# Calculated maximum zone-centre phonon frequency without LO shift, mean nearest-neighbour distance and minimum optical phonon frequency: crystals of two elements

The table lists maximum zone-centre phonon frequency without LO shift, mean nearest-neighbour distance and minimum optical phonon frequency for 9 crystals of two elements. All values were calculated with PBE in the unnamed plane-wave code.

\begin{tabular}{lrrr}
\hline
crystal & max. phonon at Γ, no LO shift (cm⁻¹) & mean nearest-neighbour distance (Å) & min. optical phonon at Γ (cm⁻¹) \\
\hline
Sc2O3 (C2/m) & 673 & 2.01 & 99.23 \\
NbAl5 (P6\_322) & 358 & 2.81 & 119.26 \\
RuSb2 (Pnnm) & 234 & 2.65 & 86.02 \\
Si3Ge (R3m) & 482 & 2.38 & 94.55 \\
WSe3 (P6/mmm) & 254 & 2.48 & -90.99 \\
ZnSe (P6\_3mc) & 234 & 2.48 & 20.66 \\
NbN (NiAs type) & 639 & 2.21 & 169.43 \\
Si2Ge (I-4m2) & 468 & 2.40 & 97.42 \\
SrO2 (I4/mmm) & 887 & 1.88 & -29.17 \\
\hline
\end{tabular}

A larger mean nearest-neighbour distance mostly goes with a lower maximum zone-centre phonon frequency without LO shift. This is a tendency, not a strict rule. Compare NbAl5 with ZnSe. The mean nearest-neighbour distance of NbAl5 is larger: 2.81 Å against 2.48 Å. The maximum zone-centre phonon frequency without LO shift of NbAl5 is higher: 358 cm⁻¹ against 234 cm⁻¹.

Negative entries in the table denote imaginary phonon frequencies. Such a frequency shows that the structure is unstable in the form given.